We calculate the minimum optical phonon frequency, maximum zone-centre phonon frequency without LO shift and mean nearest-neighbour distance of 16 crystals that contain iodine with MACE-MPA-0+D3(BJ) in MACE, and the table below gives the results.

| crystal | structure | min. optical phonon at Γ (cm⁻¹) | max. phonon at Γ, no LO shift (cm⁻¹) | mean nearest-neighbour distance (Å) |
|---|---|---|---|---|
| Hg2PbI6 | R3m | 11 | 133.46 | 3.097 |
| LiBiI4 | C2/m | 37 | 220.86 | 3.004 |
| InAuI4 | C2/m | -30 | 140.48 | 2.956 |
| Au2ICl | P4mm | -62 | 165.10 | 2.836 |
| AgBiPI | R3m | 40 | 212.12 | 2.814 |
| GaCuI4 | P2/m | 21 | 176.03 | 2.785 |
| InAgI2Br2 | P2/m | 32 | 185.51 | 2.783 |
| CaMgPI | R3m | 76 | 290.35 | 2.783 |
| BiSbI3Cl3 | P3 | 41 | 230.54 | 2.762 |
| MnPbI2Cl2 | P2/m | 47 | 198.78 | 2.743 |
| TiNbI8 | C2 | 28 | 235.89 | 2.686 |
| Bi2IBrO2 | P4mm | 49 | 453.63 | 2.647 |
| InCuI2Br2 | P2/m | -47 | 203.29 | 2.621 |
| In2IBrO2 | P4mm | -44 | 522.38 | 2.532 |
| Bi2IClO2 | Pmn2_1 | 22 | 482.07 | 2.468 |
| AgIO4 | I-42m | 60 | 746.31 | 1.904 |

In most cases, a higher maximum zone-centre phonon frequency without LO shift goes with a smaller mean nearest-neighbour distance. The tendency does not hold for CaMgPI and InCuI2Br2. Although CaMgPI has the higher maximum zone-centre phonon frequency without LO shift of the two, 290.35 cm⁻¹ against 203.29 cm⁻¹, its mean nearest-neighbour distance of 2.783 Å is larger than the 2.621 Å of InCuI2Br2. The tendency fails for LiBiI4 and GaCuI4 too. Here LiBiI4 reaches the higher maximum zone-centre phonon frequency without LO shift (220.86 cm⁻¹ against 176.03 cm⁻¹), and yet the mean nearest-neighbour distance of LiBiI4 is larger than that of GaCuI4, at 3.004 Å compared with 2.785 Å. Of all entries, Hg2PbI6 shows the largest mean nearest-neighbour distance (3.097 Å) and AgIO4 the smallest mean nearest-neighbour distance (1.904 Å). The table reports each imaginary frequency with a minus sign, so any negative entry signals that the structure is unstable in this form.